### Net spin moments per atom for crystals of space group Pmmm

For 6 crystals of space group Pmmm, the table gives the net spin moments per atom, as calculated with MS2 in VASP. The geometries used here come from a relaxation with PBE. Mean atomic mass: taken from the formula, not from the calculations.

| crystal | mean atomic mass (u) | net moment per atom (μB) |
|---|---|---|
| Mn2Fe4CoNi | 56.4 | 2.127 |
| MnFe2Co | 56.4 | 1.997 |
| Cr3SnO8 | 33.6 | 0.500 |
| HfTiMo2O8 | 45.5 | 0.333 |
| CdCoO2 | 50.8 | 0.000 |
| MgCoO2 | 28.8 | 0.000 |

Mean atomic mass and net spin moment per atom mostly rise together: a higher mean atomic mass usually means a larger net spin moment per atom. An exception: the mean atomic mass of CdCoO2 is higher than that of Cr3SnO8 (50.8 u against 33.6 u), but its net spin moment per atom is smaller (0.000 μB against 0.500 μB).